Calculations with PET-MAD-S 1.6 in UPET 0.3.1 gave the Debye temperature, Poisson's ratio and minimum optical phonon frequency of 14 crystals of space group Cm, which are collected in the table below. The mean atomic mass given in the table was not a result of the calculations but followed from the chemical formula.

\begin{tabular}{lrrrr}
\hline
crystal & elastic Debye temperature (K) & mean atomic mass (u) & Poisson's ratio & min. optical phonon at Γ (cm⁻¹) \\
\hline
Rb2Na2Se3S3 & 194.0 & 55.0 & 0.270 & 15.1 \\
LiAgF2 & 255.8 & 38.2 & 0.385 & 32.3 \\
Zn6Cd2SeS7 & 290.1 & 57.5 & 0.330 & 39.9 \\
Be5HgTe6 & 266.1 & 84.3 & 0.253 & 45.7 \\
Al5SbAs3P3 & 392.5 & 47.9 & 0.244 & 49.0 \\
Si4Ge4PbC & 371.6 & 62.2 & 0.258 & 53.0 \\
AlGaSbP & 336.7 & 62.4 & 0.257 & 53.5 \\
Sn4Se3S5 & 261.8 & 72.7 & 0.253 & 57.9 \\
Ta5NbN3 & 386.5 & 115.5 & 0.302 & 90.5 \\
Sc4AsN3 & 346.9 & 37.1 & 0.357 & 100.3 \\
Si9Ge & 547.2 & 32.5 & 0.238 & 110.1 \\
Hf3NbC2N2 & 517.4 & 85.1 & 0.222 & 118.0 \\
GaB3P4 & 780.5 & 28.3 & 0.183 & 131.4 \\
W2MoSi5Ge & 582.3 & 75.2 & 0.165 & 159.7 \\
\hline
\end{tabular}

No crystal in the table exceeded W2MoSi5Ge in minimum optical phonon frequency (159.7 cm⁻¹), and none fell below Rb2Na2Se3S3 (15.1 cm⁻¹). The minimum optical phonon frequency and the Debye temperature generally rose together: a higher minimum optical phonon frequency mostly went with a higher Debye temperature. This tendency did not hold for Sn4Se3S5 and Al5SbAs3P3. Although Sn4Se3S5 had the higher minimum optical phonon frequency (57.9 cm⁻¹ against 49.0 cm⁻¹), its Debye temperature of 261.8 K was lower than the 392.5 K of Al5SbAs3P3. The 3 crystals that contain selenium had a mean minimum optical phonon frequency of 37.6 cm⁻¹, compared with 85.8 cm⁻¹ for the others.